**The volume per atom and minimum direct gap of crystals that contain vanadium**

For 7 crystals that contain vanadium, the table shows the volume per atom and minimum direct gap. These were obtained from PBE+U calculations in VASP 6.6.1. The mean atomic mass follows directly from the formula. No calculation is needed for it.

```
crystal,structure,volume per atom (Å³),mean atomic mass (u),minimum direct gap (eV)
CaV2O6,Fm-3m,11.72,26.4,0.2
V2MnCoP2,R3m,12.92,46.3,0.6
V2MnCoAs2,R3m,14.15,60.9,0.8
VFeSb,half-Heusler,16.18,76.2,1.3
V2MnCoSb2,R3m,16.48,76.5,0.7
V2O5,R-3m,17.68,26.0,2.3
V2MnCoBi2,R3m,17.78,105.6,0.8
```

- The minimum direct gap is largest for V2O5, with 2.3 eV. It is smallest for CaV2O6, with 0.2 eV.
- The minimum direct gap and the volume per atom tend to rise together. Where the minimum direct gap is larger, the volume per atom is mostly larger too.
- V2MnCoAs2 and V2MnCoSb2 go against this tendency. The minimum direct gap of V2MnCoAs2 is larger, 0.8 eV against 0.7 eV. Yet its volume per atom is smaller, 14.15 Å³ against 16.48 Å³.
- Consider V2MnCoP2 0.6 eV, V2MnCoAs2 0.8 eV, V2MnCoSb2 0.7 eV, V2MnCoBi2 0.8 eV. Only one element changes, going down its group. The minimum direct gap shows no steady trend.